# Calculated maximum shift of a host atom and defect formation energy: hydrogen interstitials

This table covers 11 hydrogen interstitials. For each crystal it gives maximum shift of a host atom and defect formation energy, as calculated with PBE in the unnamed code.

```
crystal,crystal structure,defect,max. shift of a host atom (Å),defect formation energy (eV)
Zn3P2,P4_2/nmc,"H interstitial, cell of 41 atoms",0.749,1.108
HfCdO3,Cm,"H interstitial, cell of 31 atoms",0.719,1.301
ScAl3C3,P6_3/mmc,"H interstitial, cell of 57 atoms",0.381,0.579
Y2Sc2InN5,C2/m,"H interstitial, cell of 31 atoms",0.276,0.794
BaEuSi4,P-3m1,"H interstitial, cell of 25 atoms",0.249,0.118
WMoN2,Pmm2,"H interstitial, cell of 33 atoms",0.181,1.573
YScInN3,P3m1,"H interstitial, cell of 25 atoms",0.123,1.187
HfW5N6,P-31m,"H interstitial, cell of 37 atoms",0.098,1.817
Mo,bcc,"H interstitial, cell of 33 atoms",0.076,0.626
AlPt,P2_13,"H interstitial, cell of 33 atoms",0.073,0.841
Ni2PdPt,Pmmm,"H interstitial, cell of 33 atoms",0.059,0.072
```

The maximum shift of a host atom is largest for the H interstitial in Zn3P2 (0.749 Å). It is smallest for the H interstitial in Ni2PdPt (0.059 Å). The maximum shift of a host atom does not follow the defect formation energy in any clear way here. Each defect is neutral. Atoms added or removed are taken from or given to the pure elements.